## Distance to the site's neighbours and substitution energy across sulfur-doped crystals

This covers 10 sulfur-doped crystals. The distance to the site's neighbours and substitution energy in the table were all obtained from MACE-MPA-0 calculations in MACE.

| crystal | crystal structure | defect | mean distance to neighbours (Å) | substitution energy (eV) |
|---|---|---|---|---|
| Ge3N4 | P6_3/m | S-doped, cell of 28 atoms | 2.25 | 1.7 |
| Ca3GeO | Pm-3m | S-doped, cell of 40 atoms | 2.58 | 3.9 |
| AlN | zinc blende | S-doped, cell of 54 atoms | 2.22 | 2.4 |
| BP | zinc blende | S-doped, cell of 54 atoms | 1.97 | 0.9 |
| GaB2P3 | I-4m2 | S-doped, cell of 30 atoms | 2.06 | 0.2 |
| Si3Ge3N8 | R-3m | S-doped, cell of 28 atoms | 2.18 | 4.0 |
| AlGa3P2N2 | Cm | S-doped, cell of 32 atoms | 2.42 | -0.8 |
| YSc3AlN5 | R3m | S-doped, cell of 30 atoms | 2.51 | 0.7 |
| Hf3Ge3N8 | R3 | S-doped, cell of 28 atoms | 2.45 | -0.5 |
| ScN | rock salt | S-doped, cell of 32 atoms | 2.42 | 0.8 |

At the top end for distance to the site's neighbours is S-doped Ca3GeO with 2.58 Å. At the bottom is S-doped BP with 1.97 Å. There's no clear trend linking the substitution energy to the distance to the site's neighbours among these crystals. Taking the 3 crystals that contain phosphorus as one group, their mean distance to the site's neighbours is 2.15 Å, while the other crystals average 2.37 Å. The defects are neutral, and their energies refer to atoms exchanged with the pure elements.